## Crystals that contain bromine: calculated band gaps

Using Quantum ESPRESSO 7.5 at the r2SCAN level, we have calculated the band gaps of 9 crystals that contain bromine. The results are collected in the table below. Structural relaxation was carried out beforehand at the rev-vdW-DF2 level. Unlike the other columns, the mean atomic mass is determined by the formula and not by calculation.

| crystal | mean atomic mass (u) | band gap (eV) |
|---|---|---|
| NiBr2 (R-3m) | 72.83 | 1.499 |
| SrBr2 (rutile) | 82.48 | 5.001 |
| PdBrCl (Cc) | 73.92 | 0.806 |
| CrBr3 (R-3) | 72.93 | 1.810 |
| CrBr2 (rutile) | 70.60 | 0.000 |
| NiBr3 (R-3) | 74.60 | 0.000 |
| SiH5CBrN2Cl2 (Pmm2) | 18.66 | 1.467 |
| PtBrCl (Cc) | 103.48 | 1.023 |
| PdBr2 (R-3m) | 88.74 | 0.000 |

Comparison of the band gap with the mean atomic mass reveals no consistent trend across these crystals.